Calculated maximum zone-centre phonon frequency without LO shift, formation energy and minimum optical phonon frequency for 12 crystals that contain silver. Method: PET-OMat-S. Code: UPET 0.3.1.

```
crystal     structure  max. phonon at Γ, no LO shift (cm⁻¹)  formation energy (eV/atom)  min. optical phonon at Γ (cm⁻¹)
TiCoCuAg         P4mm                                250.38                     −0.0521                           120.78
Cu2AgGe       Heusler                                165.04                      0.0991                           119.40
YInAg            I4mm                                135.65                     −0.3081                            95.76
AlCuAg2            Cm                                263.61                     −0.0626                            65.56
Li4InAgGe2       R-3m                                350.41                     −0.2627                            50.93
NiAgP            Pnma                                318.86                     −0.1315                            48.45
Ni3Ag3Sn2       P-4m2                                196.08                      0.0004                            44.03
Ag2B             Pnnm                                496.16                      0.7563                            38.07
ZrAgS2            R3m                                304.47                     −0.9681                            33.74
AlAgSeS            Cc                                411.39                     −0.6949                            33.34
AgW              Cmmm                                169.26                      0.6519                           −56.96
MgZnAg2H6       Fm-3m                               1581.75                      0.4005                          −855.20
```

Sorting by minimum optical phonon frequency says little about formation energy here. For formation energy, Ag2B is at the top with 0.7563 eV/atom and ZrAgS2 at the bottom with −0.9681 eV/atom. Reading the phonon table: negative entries mark imaginary frequencies. Where one appears, the structure is not stable in this form.